Here are minimum optical phonon frequency, shear modulus and elastic constant C11 for 12 crystals that contain silicon. The calculations used PET-OMat-S and were carried out in UPET.

<table>
<tr><th>crystal</th><th>min. optical phonon at Γ (cm⁻¹)</th><th>shear modulus (GPa)</th><th>C11 (GPa)</th></tr>
<tr><td>MoSiGe (P4/nmm)</td><td>147.19</td><td>132.5</td><td>319</td></tr>
<tr><td>Si3Ge3N8 (R3)</td><td>168.56</td><td>121.9</td><td>406</td></tr>
<tr><td>Hf5SiN8 (F-43m)</td><td>45.21</td><td>91.3</td><td>332</td></tr>
<tr><td>TiNiSi (P-62m)</td><td>129.64</td><td>87.2</td><td>266</td></tr>
<tr><td>TaNi6Si3Ge3 (P-6m2)</td><td>-93.77</td><td>74.4</td><td>233</td></tr>
<tr><td>HfCo2Si (P4/mmm)</td><td>120.44</td><td>65.5</td><td>236</td></tr>
<tr><td>NiPd2PtSi2 (P3m1)</td><td>92.55</td><td>49.4</td><td>263</td></tr>
<tr><td>PdIrSi (P-62m)</td><td>52.01</td><td>49.1</td><td>285</td></tr>
<tr><td>TiPtSi4 (R-3m)</td><td>76.18</td><td>48.5</td><td>164</td></tr>
<tr><td>Pd2Ir2SiGe (P3m1)</td><td>94.56</td><td>45.8</td><td>278</td></tr>
<tr><td>HfTaSi2 (R-3m)</td><td>112.34</td><td>43.2</td><td>202</td></tr>
<tr><td>Cd2SiSnP4 (I-4)</td><td>61.31</td><td>32.9</td><td>94</td></tr>
</table>

Crystals with a higher shear modulus mostly have a higher elastic constant C11 as well. Compare TaNi6Si3Ge3 with Pd2Ir2SiGe. The shear modulus of TaNi6Si3Ge3, 74.4 GPa, is higher than the 45.8 GPa of Pd2Ir2SiGe. The elastic constant C11 of TaNi6Si3Ge3, 233 GPa, is lower than the 278 GPa of Pd2Ir2SiGe. This goes against the tendency. A further case runs against the tendency. For TiNiSi, the shear modulus is 87.2 GPa, and for PdIrSi it is 49.1 GPa. The elastic constant C11 of TiNiSi is lower, at 266 GPa compared to 285 GPa for PdIrSi. The 4 crystals that contain germanium have a mean shear modulus of 93.7 GPa. The others have a mean of 58.4 GPa.

A negative value in the phonon table stands for an imaginary frequency. An imaginary frequency means the structure is not stable in this form.